For 14 films that contain bismuth, the density of states near the Fermi level and surface energy were calculated with PBEsol using Quantum ESPRESSO, and the results are given in the following table.

```
crystal           crystal structure    film  DOS within 0.2 eV of the Fermi level (states/eV per atom)  surface energy (J/m²)
Zr2GaBi(010)                   Amm2   5.9 Å                                                      1.104                  1.653
Ti3Nb3Bi2(10-10)                R32  10.8 Å                                                      1.011                  1.625
YBi(110)                  rock salt   6.6 Å                                                      0.496                  1.115
GaRu2Bi(001)                   P2_1  15.2 Å                                                      0.949                  0.951
La2Bi(100)                   I4/mmm   6.9 Å                                                      1.596                  0.911
SrZrBi2(11-20)                 R-3m   6.5 Å                                                      0.906                  0.805
Ni3Sn2Bi2(001)                 C2/m  15.6 Å                                                      0.520                  0.737
PtBi2(100)                   I4/mmm   6.8 Å                                                      0.571                  0.714
LiBi2(010)                     Cmcm  15.3 Å                                                      0.440                  0.620
ScBi(001)                 rock salt   9.0 Å                                                      0.218                  0.594
RhPbBi(010)                    Ima2   6.7 Å                                                      0.426                  0.486
FeBiI(100)                   Pmn2_1   3.7 Å                                                      0.971                  0.484
GaBi(110)               zinc blende   6.7 Å                                                      0.177                  0.430
BiSb3(11-20)                    R3m   4.4 Å                                                      0.286                  0.335
```

No crystal in the table exceeded La2Bi(100) in density of states near the Fermi level (1.596 states/eV per atom), and none fell below GaBi(110) (0.177 states/eV per atom). The surface energy and the density of states near the Fermi level generally rose together: a higher surface energy mostly went with a higher density of states near the Fermi level. Compared with FeBiI(100), YBi(110) had a higher surface energy, 1.115 J/m² against 0.484 J/m², and yet a lower density of states near the Fermi level, 0.496 states/eV per atom against 0.971 states/eV per atom, contrary to the tendency.